I calculated the minimum direct gaps of 10 crystals that contain selenium with PBE, using GPAW, and collect the results in the table below. I took the crystal structures from earlier relaxations performed with PBEsol. The mean atomic mass is given for reference and comes from the chemical formula, not from any calculation.

```
crystal,minimum direct gap (eV),mean atomic mass (u)
Pb3TeSe2 (I4/mmm),0.217,151
HgPbSeS (R3m),0.863,130
Pb3SeS2 (P-3m1),0.233,127
Cd3TeSe2 (Cmc2_1),0.691,104
FeTeSe (Pmn2_1),0.585,87
CaYScTe2Se2 (P2/m),0.569,84
GeSe (R3m),0.293,76
MgCd3Se2S2 (Cmm2),1.292,73
BeCd3Se2S2 (Cmm2),1.397,71
Zn5SeS4 (Cm),1.954,53
```

The minimum direct gap and the mean atomic mass broadly run against each other in this table. A larger minimum direct gap usually comes with a lower mean atomic mass. The trend breaks down for HgPbSeS relative to GeSe. Its minimum direct gap is larger, at 0.863 eV against 0.293 eV, but its mean atomic mass is higher, at 130 u against 76 u. At 1.954 eV, the minimum direct gap of Zn5SeS4 is the largest in the table. The smallest minimum direct gap, 0.217 eV, belongs to Pb3TeSe2.